Below are density and volume per atom of 6 crystals of the WC type that contain silver. We calculated them with VASP at the PBE level. Mean atomic masses were not calculated. They were taken from the formulas.

```
crystal,mean atomic mass (u),density (g/cm³),volume per atom (Å³)
AgRh,105,11.08,15.8
AgPd,107,10.83,16.4
AgP,69,5.99,19.2
NaAg,65,5.06,21.5
CsAg,120,3.52,56.8
KAg,73,2.84,42.9
```

- The largest volume per atom in the table belongs to CsAg, at 56.8 Å³. The smallest belongs to AgRh, at 15.8 Å³.
- In this table, the volume per atom tends to drop as the density rises.
- The tendency does not hold for CsAg compared with KAg. CsAg has the higher density, 3.52 g/cm³ against 2.84 g/cm³. Its volume per atom of 56.8 Å³ is still larger than the 42.9 Å³ of KAg.
- CsAg is denser than KAg despite its larger volume per atom. This comes down to atomic mass. Its atoms average 120 u, while those of KAg average 73 u. Mass over volume per atom gives density, so nothing else is needed to explain it.